## Table of minimum direct gap, ionisation energy and electron affinity for films with (10-10) faces

Calculations with PBEsol+D3(BJ), performed in GPAW, provide the minimum direct gap, ionisation energy and electron affinity of the 9 films with (10-10) faces shown below. The geometries come from an earlier relaxation with PBEsol.

```
crystal                crystal structure                     film  minimum direct gap (eV)  ionisation energy (eV)  electron affinity (eV)
Ga3Sb2As(10-10)                        –  11 Å, As at the surface                     0.64                   4.753                   4.108
GaN(10-10)                      wurtzite                    5.5 Å                     2.12                   5.808                   3.819
MgO(10-10)                      wurtzite                   11.4 Å                     2.95                   5.504                   2.720
SiC(10-10)                        P6_3mc         10.7 Å, H-capped                     2.53                   4.878                   2.345
GaInO3(10-10)                   P6_3/mmc                    5.8 Å                     1.34                   6.423                   5.106
ZnBe3Cd2Te3Se3(10-10)               P31m                    6.1 Å                     2.12                   5.663                   3.546
GaSb(10-10)                     wurtzite                   11.2 Å                     0.68                   4.389                   3.924
AlAs(10-10)                     wurtzite                   10.4 Å                     1.65                   5.278                   3.765
Ga3Sb2P(10-10)                         –   11 Å, P at the surface                     0.43                   4.914                   4.482
```

Of the crystals listed, GaInO3(10-10) has the largest electron affinity, at 5.106 eV, and SiC(10-10) has the smallest, at 2.345 eV. Across the table, the minimum direct gap is usually smaller where the electron affinity is larger. Against this tendency, the minimum direct gap of GaInO3(10-10) is larger than that of Ga3Sb2As(10-10), 1.34 eV as opposed to 0.64 eV, even though GaInO3(10-10) has the larger electron affinity of the two (5.106 eV as opposed to 4.108 eV). For the 5 crystals that contain gallium, the mean electron affinity comes to 4.288 eV, whereas the other crystals average 3.094 eV.